### Calculated band gaps of crystals of space group P6_3/mmc

The table lists the band gaps of 7 crystals of space group P6_3/mmc, as calculated with PBE0 in PySCF 2.15.1. The calculations were done on structures that had previously been relaxed with PBE+D3(BJ). The mean atomic mass is not a calculated result but follows from the formula.

| crystal | band gap (eV) | mean atomic mass (u) |
|---|---|---|
| InTe | 1.4 | 121 |
| WSe2 | 2.0 | 114 |
| InSe | 1.7 | 97 |
| MoSe2 | 1.9 | 85 |
| InS | 2.2 | 73 |
| CuBr | 2.4 | 72 |
| MoS2 | 2.0 | 53 |

- Mean atomic mass and band gap tend to run in opposite directions: where the mean atomic mass is higher, the band gap is mostly smaller.
- An exception is found for WSe2 and MoSe2: the mean atomic mass of WSe2 is higher (114 u against 85 u), yet its band gap is larger (2.0 eV against 1.9 eV).
- Of all crystals in the table, InTe has the smallest band gap (1.4 eV) and CuBr the largest (2.4 eV).
- The mean band gap is 1.8 eV for the 3 crystals that contain indium and 2.1 eV for all others.
- The band gap decreases at every step down the group in the series InS 2.2 eV, InSe 1.7 eV, InTe 1.4 eV.